This table holds calculated elastic constant C13, elastic constant C11 and shear modulus for 18 crystals of space group P4/mmm. The method is PET-OMat-S, and the program is UPET.

| crystal | C13 (GPa) | C11 (GPa) | shear modulus (GPa) |
|---|---|---|---|
| Ca6AsPN2 | 21.27 | 142.89 | 53 |
| La6AlSn | 31.25 | 53.49 | 19 |
| CaPbBi2 | 33.99 | 45.40 | 10 |
| MgZn2Ni | 71.65 | 100.79 | 32 |
| MnFe2Co9 | 94.75 | 174.17 | 80 |
| Zn2AlCu3 | 110.46 | 125.95 | 36 |
| Al5FeCu4 | 117.40 | 168.38 | 43 |
| CrFePt2 | 118.13 | 270.23 | 139 |
| InCo6BiN2 | 124.48 | 252.10 | 64 |
| V2AlFe3 | 128.76 | 285.91 | 92 |
| Ni2AuSn | 131.16 | 209.50 | 42 |
| Nb2Cu | 132.41 | 191.69 | 30 |
| V2FeAu | 138.43 | 176.70 | 32 |
| Fe4CoNi5 | 139.24 | 334.62 | 86 |
| La2AlBO6 | 143.51 | 309.36 | 125 |
| GaAlN2 | 149.27 | 480.09 | 161 |
| AlIrMo2 | 185.93 | 441.37 | 101 |
| NiPt2Os | 206.13 | 352.63 | 107 |

Crystals with a higher shear modulus mostly have a higher elastic constant C11 too. Compare Ca6AsPN2 and Nb2Cu. The shear modulus of Ca6AsPN2 is higher, 53 GPa against 30 GPa, but its elastic constant C11 is lower: 142.89 GPa against 191.69 GPa. The shear modulus ranges from 10 GPa for CaPbBi2 up to 161 GPa for GaAlN2.